For this report, the basal-plane Drude plasma energy and volume per atom of 12 crystals that contain niobium were calculated with r2SCAN using VASP 6.6.1, and the results are collected in the following table.

```
crystal,structure,basal-plane Drude plasma energy (eV),volume per atom (Å³)
TaNbGe2,P-6m2,3.94,21.88
NbPt,NiAs type,4.76,18.98
NbPt2,I4/mmm,4.63,16.25
TaNbP2,P4/mmm,8.20,16.13
TaNbRu2,P4/mmm,5.75,15.98
NbAlRhW,P4mm,4.63,15.52
NbP2,P6/mmm,8.64,14.75
TaNbC,P3m1,3.25,14.07
NbAlC,P4/nmm,6.78,13.07
NbVB,P3m1,4.91,13.07
NbSiC2,R3m,3.79,12.29
TaNbN2,P4/mmm,10.38,10.70
```

At 10.38 eV, the basal-plane Drude plasma energy of TaNbN2 is the highest in the table, whereas TaNbC has the lowest basal-plane Drude plasma energy, with 3.25 eV. For these crystals, the basal-plane Drude plasma energy and the volume per atom vary without any clear connection to each other.